Table of outward shift of the neighbours, density of states near the Fermi level and defect formation energy for point defects in crystals that contain tin

For this table I ran the unnamed code with r2SCAN+rVV10 on 7 point defects in crystals that contain tin and took their outward shift of the neighbours, density of states near the Fermi level and defect formation energy from the output.

```
crystal     crystal structure                                                                   defect  mean outward shift of neighbours (Å)  DOS within 0.4 eV of the Fermi level (states/eV per atom)  defect formation energy (eV)
Si3Ge4Sn                 P3m1                               Si vacancy (site 3 of 3), cell of 31 atoms                                -0.141                                                      0.159                          2.80
TaSn2                  I4/mcm                                      Ta-on-Sn antisite, cell of 24 atoms                                -0.080                                                      0.455                          1.17
MoSnSe2S2                P3m1                       Se-on-Sn antisite (next to 6 Se), cell of 36 atoms                                 0.091                                                      0.174                          0.85
Ni4CuAuSn2               R-3m  Au-on-Ni antisite (next to 1 Au, 3 Cu, 6 Ni and 4 Sn), cell of 32 atoms                                 0.044                                                      0.457                          0.76
Sn2TeSeS2                P3m1                         Se-on-S antisite (site 1 of 4), cell of 36 atoms                                 0.042                                                      0.185                          0.17
GeSn5C4                   R3m                                C vacancy (site 4 of 4), cell of 29 atoms                                -0.145                                                      0.213                         -0.17
LiMg14Sn                 Amm2                        Li-on-Mg antisite (site 7 of 7), cell of 32 atoms                                -0.016                                                      0.353                         -0.18
```

The spread in outward shift of the neighbours is set by the Se-on-Sn antisite in MoSnSe2S2, at 0.091 Å, and the C vacancy in GeSn5C4, at -0.145 Å. As far as I can tell, knowing the outward shift of the neighbours of a crystal in this set tells you little about its density of states near the Fermi level. I treated the defects as neutral and took the pure elements as the source and sink of exchanged atoms.